This entry records the formation energy, density and mean nearest-neighbour distance of 14 crystals that contain cobalt. The values came from PET-OMat-S calculations run in UPET.

\begin{tabular}{lrrrr}
\hline
crystal & structure & formation energy (eV/atom) & density (g/cm³) & mean nearest-neighbour distance (Å) \\
\hline
Cs2MnCoI6 & P-3m1 & -0.90 & 4.6 & 3.0901 \\
Ti2Al2CoNiRh2 & Cmmm & -0.70 & 7.2 & 2.5813 \\
Al4CoNi3 & P4/mmm & -0.63 & 6.0 & 2.4915 \\
Co8AsP3 & Pm & -0.43 & 8.0 & 2.2044 \\
CoNi3Si8 & Pm-3m & -0.40 & 4.9 & 2.3242 \\
CoP & WC type & -0.35 & 6.2 & 2.2992 \\
Co2Ni2As3P & Pmm2 & -0.31 & 7.5 & 2.3506 \\
Sc2CoSiP4 & P-6m2 & -0.26 & 3.1 & 2.3719 \\
MnCoPd3Pt3 & P-4m2 & -0.16 & 14.3 & 2.7411 \\
CoIrMo6 & Pm-3 & -0.03 & 11.4 & 2.5053 \\
FeCo2Ni4 & R-3m & 0.00 & 8.9 & 2.4756 \\
Co2NiCu & R3m & 0.04 & 9.0 & 2.4613 \\
CoW & P4/mmm & 0.05 & 15.3 & 2.6410 \\
ZnCrFeCo & F-43m & 0.21 & 7.8 & 2.5182 \\
\hline
\end{tabular}

The highest density in the table was found for CoW, at 15.3 g/cm³. The lowest density was that of Sc2CoSiP4, at 3.1 g/cm³. A higher density tended to go with a higher formation energy in this table. Against this tendency, the formation energy of Ti2Al2CoNiRh2 (-0.70 eV/atom) was lower than that of Sc2CoSiP4 (-0.26 eV/atom), even though Ti2Al2CoNiRh2 had the higher density (7.2 g/cm³ against 3.1 g/cm³).